Here are 11 crystals that contain aluminium with their c-axis lattice thermal conductivity at 300 K and volume per atom, calculated with PET-MAD-S 1.6 using UPET. The mean atomic mass in the table is not a calculated result. It follows directly from the formula.

| crystal | structure | mean atomic mass (u) | c-axis lattice thermal conductivity at 300 K (W/(m K)) | volume per atom (Å³) |
|---|---|---|---|---|
| NaAlO2 | P4_12_12 | 20.49 | 6 | 12.43 |
| GaAl3N4 | R-3m | 25.84 | 11 | 8.52 |
| Al3GaInAs5 | R3m | 64.01 | 13 | 23.96 |
| Al3Ga3Sb5As | P3m1 | 81.15 | 18 | 28.09 |
| AlIn2SbP2 | P3m1 | 73.39 | 22 | 26.59 |
| AlGa3As2P2 | R3m | 55.99 | 23 | 21.53 |
| Al3Ga2As5 | I-4m2 | 59.50 | 23 | 22.89 |
| Al4GaSb5 | I-4 | 78.65 | 31 | 29.43 |
| Al5As3P2 | R3m | 42.16 | 38 | 21.94 |
| Sc3AlN4 | P-6m2 | 27.23 | 41 | 12.54 |
| Al2GaInN4 | I-4 | 36.82 | 53 | 11.80 |

Looking at c-axis lattice thermal conductivity at 300 K, Al2GaInN4 comes out highest at 53 W/(m K) and NaAlO2 lowest at 6 W/(m K). For these crystals, the mean atomic mass does not follow the c-axis lattice thermal conductivity at 300 K in any obvious way. Averaged over the 3 crystals that contain nitrogen, the c-axis lattice thermal conductivity at 300 K comes to 35 W/(m K). For the rest it is 22 W/(m K).